Calculated density, effective hole mass and effective electron mass of crystals that contain tellurium

All of the numbers in the following table come from calculations with vdW-DF-cx, run in SIESTA. They give the density, effective hole mass and effective electron mass of 9 crystals that contain tellurium.

```
crystal,structure,density (g/cm³),hole mass (mₑ),electron mass (mₑ)
Ca2GaCuTe4,I-42m,4.36,1.11,0.174
Zn5TeSeS3,C222_1,4.69,0.40,0.129
Ga4TeSe3,P3m1,5.01,0.16,0.084
In4TeSeS2,Cm,5.06,0.18,0.102
Ga6In2Te3Se5,P3m1,5.18,0.11,0.067
Zn4TeSe2S,Pmm2,5.19,0.27,0.108
Cd6TeSe2S3,P31m,5.20,0.23,0.084
Zn3Cd3Te2Se2S2,Pm,5.27,0.29,0.088
Mg2Cd3Hg3Te8,P222,5.97,0.14,0.054
```

The density and the effective electron mass generally move in opposite directions here: where the density is higher, the effective electron mass is usually smaller. Not every pair follows the trend, however. Zn4TeSe2S has a higher density than Ga4TeSe3, with 5.19 g/cm³ compared with 5.01 g/cm³, but its effective electron mass of 0.108 mₑ is larger than the 0.084 mₑ of Ga4TeSe3. A second exception comes from Zn3Cd3Te2Se2S2 and Ga6In2Te3Se5. Of the two, Zn3Cd3Te2Se2S2 has the higher density, 5.27 g/cm³ against 5.18 g/cm³, yet its effective electron mass of 0.088 mₑ is larger than the 0.067 mₑ of Ga6In2Te3Se5. Among the crystals listed, 3 contain cadmium. Their density averages 5.48 g/cm³, compared with 4.92 g/cm³ for the others. Of all the crystals listed, Mg2Cd3Hg3Te8 has the highest density (5.97 g/cm³) and Ca2GaCuTe4 the lowest (4.36 g/cm³).